# Table of calculated band gap and surface energy: films that contain magnesium

Below are 16 films that contain magnesium, each with its band gap and surface energy as calculated with PBEsol in the unnamed code.

```
crystal             crystal structure    film  band gap (eV)  surface energy (J/m²)
Mg2BrCl3(11-20)                 P-6m2   4.3 Å          3.657                   0.07
Mg2As2O7(110)                    C2/m  10.2 Å          3.467                   0.55
MgH2(100)                      rutile  11.2 Å          3.056                   0.65
Mg2TeS(11-20)                    P3m1   4.3 Å          2.604                   0.32
Mg2ZnSe2S(100)                 Cmc2_1  18.5 Å          2.499                   0.50
Mg2Zn2CdS5(11-20)                 R3m   7.9 Å          2.473                   0.49
Mg2Zn3Te5(010)                    R3m   6.6 Å          1.951                   0.33
MgZn2Cd2Te5(11-20)                R3m   6.7 Å          1.674                   0.31
MgSe(110)                   rock salt   7.8 Å          1.273                   0.76
Mg3N2(11-20)                     R-3c  10.8 Å          0.526                   1.63
MgCdO2(10-10)                    R-3m   3.6 Å          0.522                   1.44
Mg2C(110)                antifluorite   3.8 Å          0.000                   1.27
Mg2Si(311)               antifluorite  17.2 Å          0.000                   1.26
Li4MgHg2Ge(11-20)                 R3m   6.8 Å          0.000                   0.74
CaMgSi2Ge2(11-20)                 R3m   5.8 Å          0.000                   0.87
MgZnCuO3(11-20)                  P3m1   6.4 Å          0.000                   1.03
```

The surface energy ranges from 0.07 J/m² for Mg2BrCl3(11-20) to 1.63 J/m² for Mg3N2(11-20). In general, the surface energy falls as the band gap rises, although not in every case.

The tendency does not hold between Mg2As2O7(110) and MgZn2Cd2Te5(11-20): the band gap is 3.467 eV for Mg2As2O7(110) and 1.674 eV for MgZn2Cd2Te5(11-20), but the surface energy is 0.55 J/m² for Mg2As2O7(110) and 0.31 J/m² for MgZn2Cd2Te5(11-20), so Mg2As2O7(110) has the higher surface energy. Another exception involves MgH2(100) and Mg2Zn3Te5(010). The band gap of MgH2(100) is larger than that of Mg2Zn3Te5(010), at 3.056 eV versus 1.951 eV, but its surface energy of 0.65 J/m² is higher than the 0.33 J/m² of Mg2Zn3Te5(010).